### A table of Debye temperature, mean nearest-neighbour distance and longitudinal speed of sound for crystals of space group I-4

The table below gives the Debye temperature, mean nearest-neighbour distance and longitudinal speed of sound for 13 crystals of space group I-4. All numbers come from PET-MAD-S 1.6+D3(BJ) calculations run in UPET 0.3.1.

| crystal | elastic Debye temperature (K) | mean nearest-neighbour distance (Å) | longitudinal speed of sound (km/s) |
|---|---|---|---|
| GeSnTe4 | 147.1 | 2.625 | 2.51 |
| HfTiS4 | 166.3 | 2.283 | 2.68 |
| GaInAg2Te4 | 158.9 | 2.689 | 3.25 |
| TiSnS4 | 224.6 | 2.293 | 3.43 |
| GaAsS4 | 265.6 | 2.197 | 3.90 |
| Cd2SiGeAs4 | 277.9 | 2.436 | 4.46 |
| ZnAlInS4 | 315.8 | 2.302 | 4.77 |
| AlGa4As5 | 334.1 | 2.442 | 4.94 |
| Ga4SbAsP2 | 342.2 | 2.403 | 5.01 |
| ZnBeGaCuS4 | 407.9 | 2.179 | 5.90 |
| AlGa4P5 | 438.2 | 2.350 | 6.22 |
| ZnAlBS4 | 433.1 | 2.034 | 6.23 |
| Al5AsN4 | 757.6 | 1.953 | 9.17 |

The columns for longitudinal speed of sound and Debye temperature show a trend. The Debye temperature mostly increases as the longitudinal speed of sound increases. The trend does not hold for GaInAg2Te4 and HfTiS4. GaInAg2Te4 has a longitudinal speed of sound of 3.25 km/s, while HfTiS4 has 2.68 km/s. However, GaInAg2Te4 has a Debye temperature of 158.9 K, which is lower than the 166.3 K of HfTiS4. Of the crystals in the table, 5 contain aluminium. Their mean Debye temperature is 455.8 K. The mean Debye temperature of all others is 248.8 K. Of all crystals in the table, Al5AsN4 has the highest Debye temperature, at 757.6 K. GeSnTe4 has the lowest Debye temperature, at 147.1 K.